## Crystals of three elements and their calculated minimum direct gaps

For 6 crystals of three elements, the minimum direct gaps were computed at the RPBE+D3(BJ) level with PySCF. The results are collected in the table. The calculations were performed on structures previously relaxed at the PBE+D3(BJ) level. The mean atomic mass is not a result of the calculations but follows directly from the formula.

| crystal | structure | minimum direct gap (eV) | mean atomic mass (u) |
|---|---|---|---|
| Ga4SeS3 | P3m1 | 1.433 | 56.76 |
| Sn3Se4S2 | R3 | 0.926 | 81.79 |
| GaInSe2 | P6_3mc | 0.519 | 85.62 |
| InBiSe3 | R3m | 0.782 | 112.14 |
| Sb2Te2Se | R3m | 0.219 | 115.54 |
| BiSbTe3 | P2_1/m | 0.178 | 142.71 |

- Of all entries, the minimum direct gap is largest for Ga4SeS3 (1.433 eV) and smallest for BiSbTe3 (0.178 eV).
- Where the mean atomic mass is higher, the minimum direct gap is, as a rule, smaller.
- An exception is formed by InBiSe3 and GaInSe2: the mean atomic mass of InBiSe3 (112.14 u) is higher than that of GaInSe2 (85.62 u), yet its minimum direct gap (0.782 eV) is larger than that of GaInSe2 (0.519 eV).